### Table: lattice parameter a, formation energy and density for crystals of space group Im-3m

For 8 crystals of space group Im-3m we calculated the lattice parameter a, formation energy and density with r2SCAN in the unnamed plane-wave code, and the results are in the table below. The mean atomic mass in the table comes straight from the formula, not from the calculations.

```
crystal     a (Å)  formation energy (eV/atom)  density (g/cm³)  mean atomic mass (u)
Ta3W5      6.4178                     -0.0994            18.37                 182.8
Hf4Co7Ge6  7.7793                     -0.5118            11.02                  91.9
Sc4AlCu3   6.5650                     -0.3205             4.66                  49.7
Nb3W5      6.4227                     -0.0538            15.02                 149.7
V3W5       6.1899                     -0.0891            15.01                 134.0
Zr4Co7Ge6  7.8256                     -0.5417             8.41                  71.4
Ta4Al3Ru   6.3778                     -0.0071            11.60                 113.2
Al3Ni4Ge   5.7363                     -0.5229             6.83                  48.5
```

In terms of formation energy, Zr4Co7Ge6 sits at the low end with -0.5417 eV/atom and Ta4Al3Ru at the high end with -0.0071 eV/atom. On the whole, the mean atomic mass and the formation energy go up together: a higher mean atomic mass tends to come with a higher formation energy. Ta3W5 and Ta4Al3Ru go the other way. Although the mean atomic mass of Ta3W5 (182.8 u) is higher than that of Ta4Al3Ru (113.2 u), the formation energy of Ta3W5 (-0.0994 eV/atom) is lower than that of Ta4Al3Ru (-0.0071 eV/atom). The formation energy shows no steady trend as we step down the group: V3W5 -0.0891 eV/atom, Nb3W5 -0.0538 eV/atom, Ta3W5 -0.0994 eV/atom.